The following table gives calculated values of bulk modulus, Young's modulus and mean nearest-neighbour distance for 9 crystals that contain antimony. The calculations were carried out in MACE at the MACE-MPA-0 level.

```json
[
  {"crystal": "RbSn2Sb3O12", "structure": "R-3", "bulk modulus (GPa)": 29.46, "Young's modulus (GPa)": 52.21, "mean nearest-neighbour distance (Å)": 1.9814},
  {"crystal": "In5Sb2As3", "structure": "I-4m2", "bulk modulus (GPa)": 46.40, "Young's modulus (GPa)": 49.02, "mean nearest-neighbour distance (Å)": 2.7422},
  {"crystal": "In2SbP", "structure": "R3m", "bulk modulus (GPa)": 47.94, "Young's modulus (GPa)": 48.64, "mean nearest-neighbour distance (Å)": 2.6509},
  {"crystal": "AlIn2Sb2N", "structure": "P3m1", "bulk modulus (GPa)": 51.16, "Young's modulus (GPa)": 37.89, "mean nearest-neighbour distance (Å)": 2.3954},
  {"crystal": "Ga2SbP", "structure": "P-4m2", "bulk modulus (GPa)": 60.33, "Young's modulus (GPa)": 81.98, "mean nearest-neighbour distance (Å)": 2.4799},
  {"crystal": "SrTaZn4Sb4", "structure": "P2/m", "bulk modulus (GPa)": 61.70, "Young's modulus (GPa)": 50.09, "mean nearest-neighbour distance (Å)": 2.7693},
  {"crystal": "In4SbAsN2", "structure": "Pmm2", "bulk modulus (GPa)": 67.43, "Young's modulus (GPa)": 45.99, "mean nearest-neighbour distance (Å)": 2.3615},
  {"crystal": "Al5Sb2AsP2", "structure": "P1", "bulk modulus (GPa)": 72.83, "Young's modulus (GPa)": 90.22, "mean nearest-neighbour distance (Å)": 2.4465},
  {"crystal": "Sr4RhSbO8", "structure": "C2/m", "bulk modulus (GPa)": 105.24, "Young's modulus (GPa)": 145.79, "mean nearest-neighbour distance (Å)": 2.1477}
]
```

The mean nearest-neighbour distance spans a range from 1.9814 Å for RbSn2Sb3O12 up to 2.7693 Å for SrTaZn4Sb4. Across this table, the Young's modulus and the mean nearest-neighbour distance show no clear relation to each other.